### Comparing Fermi velocity and density across crystals that contain tellurium

We use VASP with r2SCAN to calculate the Fermi velocity and density of 17 crystals that contain tellurium. The table shows the results. We obtain the mean atomic mass from the formula, not from the calculations.

```
crystal           mean Fermi velocity (×10⁵ m/s)  mean atomic mass (u)  density (g/cm³)
PbTe (CsCl type)                            5.67                   167            8.763
CdSnTeS (P4/mmm)                            7.35                    98            6.120
Cd2TeSe (P4/mmm)                            4.08                   108            6.957
NbTeF2 (P4/mmm)                             4.49                    65            4.790
TiTe (WC type)                              2.03                    88            6.844
CrCdTe2 (R3m)                               3.67                   105            5.312
ScTe (rock salt)                            5.60                    86            5.600
GaAgTe2 (P3m1)                              4.63                   108            6.585
NaGaTeSe (P4mm)                             8.14                    75            5.046
GaAuTe2 (C2/m)                              8.44                   130            8.903
HgSnTeSe (Pmm2)                             7.17                   131            7.489
HgSnTeS (P4/mmm)                            8.03                   120            7.426
LuTe (WC type)                              3.83                   151            9.051
HgZnTe2 (R-3m)                              5.99                   130            8.346
MgZnTe2 (R-3m)                              4.12                    86            5.729
GaTe (CsCl type)                            8.56                    99            6.546
ZnCdTe2 (P4/mmm)                            4.83                   108            6.889
```

The density does not follow the Fermi velocity in any clear way here. With a Fermi velocity of 5.67 ×10⁵ m/s for PbTe and 5.60 ×10⁵ m/s for ScTe, the two crystals are almost equal in this respect, yet the density is 8.763 g/cm³ for PbTe and 5.600 g/cm³ for ScTe. At 8.56 ×10⁵ m/s, the Fermi velocity of GaTe is the highest Fermi velocity in the table. The lowest Fermi velocity belongs to TiTe, with 2.03 ×10⁵ m/s.

Calculations of this kind do not show whether all of these crystals can be made, and some of them exist only on paper.